The table lists the maximum gap near the Fermi level and maximum shift of a host atom of 12 point defects in crystals that contain iodine, all calculated with PBE in VASP 6.6.1.

| crystal | crystal structure | defect | max. gap near the Fermi level (eV) | max. shift of a host atom (Å) |
|---|---|---|---|---|
| Sr2H3I | P-3m1 | I vacancy, cell of 23 atoms | 0.3 | 0.0 |
| NaLaBiI | P4/mmm | Bi vacancy, cell of 31 atoms | 0.4 | 0.1 |
| CsMnI3 | P6_3/mmc | Mn vacancy, cell of 29 atoms | 0.9 | 0.4 |
| CsCu2I3 | Cmcm | Cs interstitial, cell of 25 atoms | 1.1 | 1.3 |
| CuI | zinc blende | Cu-on-I antisite, cell of 32 atoms | 1.5 | 0.2 |
| Na3ICl2 | P-3m1 | Cl vacancy, cell of 23 atoms | 1.8 | 0.0 |
| LiIO3 | P6_3 | O vacancy, cell of 29 atoms | 2.1 | 0.3 |
| LaBiI6 | – | La-on-Bi antisite, sheet, cell of 32 atoms | 3.1 | 0.1 |
| Na3I2Cl | P-3m1 | Na interstitial, cell of 25 atoms | 3.1 | 0.5 |
| CsI | CsCl type | Cs vacancy, cell of 31 atoms | 3.7 | 0.3 |
| RbI | rock salt | Rb vacancy, cell of 31 atoms | 3.8 | 0.1 |
| BaSrI2F2 | Imma | Ba-on-Sr antisite, cell of 24 atoms | 4.2 | 0.1 |

The maximum gap near the Fermi level ranges from 0.3 eV for the I vacancy in Sr2H3I to 4.2 eV for the Ba-on-Sr antisite in BaSrI2F2. For these crystals, knowing the maximum shift of a host atom says little about the maximum gap near the Fermi level.